Listed here are 13 films that contain sulfur with their minimum direct gap and electron affinity, all calculated at the HISS level using the unnamed code. The crystal structures had been relaxed beforehand with HSE06.

```
crystal          crystal structure    film  minimum direct gap (eV)  electron affinity (eV)
AlAgHg2S4(100)               I-42m  14.4 Å                     2.57                    4.93
Bi2SO2(001)                   Pnnm   5.7 Å                     1.28                    4.46
Cd3Hg2SeS4(100)              I-4m2   8.3 Å                     2.12                    4.28
Ag2GeTeS2(010)                Imm2   5.9 Å                     1.61                    4.23
ZnAlPS(11-20)                  R3m   5.7 Å                     2.23                    4.18
Ag3AsS4(100)                Pmn2_1  15.5 Å                     2.69                    4.07
GaAg2BS4(100)                  I-4  13.7 Å                     2.84                    4.05
Sc2TeS2(010)                  Immm  10.1 Å                     2.63                    3.75
BaTiS4(001)                   C2/c  11.1 Å                     2.83                    3.49
Cu2SiS3(110)                Cmc2_1  10.9 Å                     3.43                    3.46
InAg2BS4(100)                  I-4  13.9 Å                     2.86                    3.33
BeAg2SnS4(100)                 I-4   5.6 Å                     3.27                    3.26
SrS3(100)                     Aea2   6.7 Å                     2.75                    2.92
```

Of these crystals, Cu2SiS3(110) has the largest minimum direct gap, at 3.43 eV, whilst Bi2SO2(001) has the smallest minimum direct gap, at 1.28 eV. Crystals with a larger electron affinity tend to have a smaller minimum direct gap. Compare AlAgHg2S4(100) and Ag2GeTeS2(010): 4.93 eV against 4.23 eV for the electron affinity, but 2.57 eV against 1.61 eV for the minimum direct gap, so the minimum direct gap of AlAgHg2S4(100) is larger despite its larger electron affinity. Cu2SiS3(110) and SrS3(100) are a further exception: Cu2SiS3(110) has the larger electron affinity (3.46 eV against 2.92 eV), yet its minimum direct gap is larger (3.43 eV against 2.75 eV).